The entries in the table are the density, band gap and degree of spin polarisation near the Fermi level of 6 crystals that contain oxygen, computed with PBEsol in VASP.

| crystal | structure | density (g/cm³) | band gap (eV) | degree of spin polarisation (%) |
|---|---|---|---|---|
| KGdRu2O6 | P4/mmm | 7.036 | 0.000 | 7.30 |
| ScTiSb2O6 | Pmm2 | 5.375 | 0.000 | 54.53 |
| BiFeO3 | P4mm | 7.935 | 0.000 | 29.22 |
| LiNiO2 | C2/m | 4.901 | 0.000 | 99.11 |
| MgCoO2 | R-3m | 5.226 | 0.000 | 100.00 |
| CuSnO2 | Imma | 5.328 | 0.000 | 11.64 |

On the whole, the degree of spin polarisation near the Fermi level is lower where the density is higher. ScTiSb2O6 and CuSnO2 go against this trend. ScTiSb2O6 has the higher density of the two (5.375 g/cm³ against 5.328 g/cm³), yet its degree of spin polarisation near the Fermi level, 54.53 %, is higher than that of CuSnO2, 11.64 %.

With PBEsol, calculated band gaps tend to come out smaller than those found in measurements.